Values of distance to the site's neighbours and maximum atomic spin moment were calculated for 9 point defects in crystals that contain gallium using r2SCAN+rVV10 in the unnamed code and are tabulated here.

```
crystal,crystal structure,defect,mean distance to neighbours (Å),max. spin moment of an atom (μB)
TaGaCd2P4,Pmm2,"Ge-doped, cell of 32 atoms",2.626,0.1
ScAlGaInO6,R3,"Pb-doped, cell of 40 atoms",2.319,0.2
NbGaO4,C2/m,"Sn-doped, cell of 36 atoms",2.047,0.2
Ga4CdO7,C2/c,"Hg-doped, cell of 24 atoms",2.181,0.5
GaP,wurtzite,"Ti-doped, cell of 36 atoms",2.410,0.7
GaSe,P6_3/mmc,"Ni-doped, cell of 32 atoms",2.312,0.8
Ti2GaPt2Sb,I-42d,"V-doped, cell of 24 atoms",2.863,1.5
GaN,zinc blende,6.25% Cr,1.949,2.4
GaFe3,Fm-3m,25% Sn,2.594,2.7
```

The distance to the site's neighbours ranges from 1.949 Å for GaN with 6.25% Cr to 2.863 Å for V-doped Ti2GaPt2Sb. Sorting by maximum atomic spin moment does not produce any recognizable order in the distance to the site's neighbours.